We calculated volume per atom, band gap and density for 11 crystals that contain sulfur. The runs used r2SCAN in the unnamed plane-wave code. Results are in the table. The calculations do not give the mean atomic mass. The formula fixes it.

| crystal | structure | volume per atom (Å³) | mean atomic mass (u) | band gap (eV) | density (g/cm³) |
|---|---|---|---|---|---|
| MgS | NiAs type | 17.69 | 28.18 | 4.1 | 2.6 |
| ZrS | rock salt | 17.83 | 61.64 | 0.0 | 5.7 |
| MoS2 | P6_3/mmc | 18.99 | 53.36 | 1.2 | 4.7 |
| As2S | P4/nmm | 21.07 | 60.63 | 0.0 | 4.8 |
| Zn2SeS | R3m | 21.10 | 60.45 | 2.0 | 4.8 |
| Zr3S | P6_322 | 21.81 | 76.43 | 0.0 | 5.8 |
| Mg3ZnS4 | I-42m | 21.88 | 33.32 | 3.7 | 2.5 |
| GeS | Pnma | 22.09 | 52.34 | 1.4 | 3.9 |
| SbS4 | I-42m | 23.67 | 50.00 | 0.0 | 3.5 |
| ZrS2 | CdI2 type | 23.98 | 51.78 | 1.4 | 3.6 |
| PbS | R3m | 26.69 | 119.63 | 0.7 | 7.4 |

Sorting by density roughly sorts by mean atomic mass too. A higher density mostly means a higher mean atomic mass. MgS and Mg3ZnS4 do not fit. With 2.6 g/cm³ against 2.5 g/cm³, MgS has the higher density. Its mean atomic mass, 28.18 u, is nonetheless lower than that of Mg3ZnS4, 33.32 u. More room per atom explains the result. The volume per atom is 21.88 Å³ for Mg3ZnS4 and 17.69 Å³ for MgS. With density equal to mean atomic mass over volume per atom, Mg3ZnS4 ends up less dense than MgS despite its heavier atoms. PbS has the highest density in the table, at 7.4 g/cm³. Mg3ZnS4 has the lowest, at 2.5 g/cm³.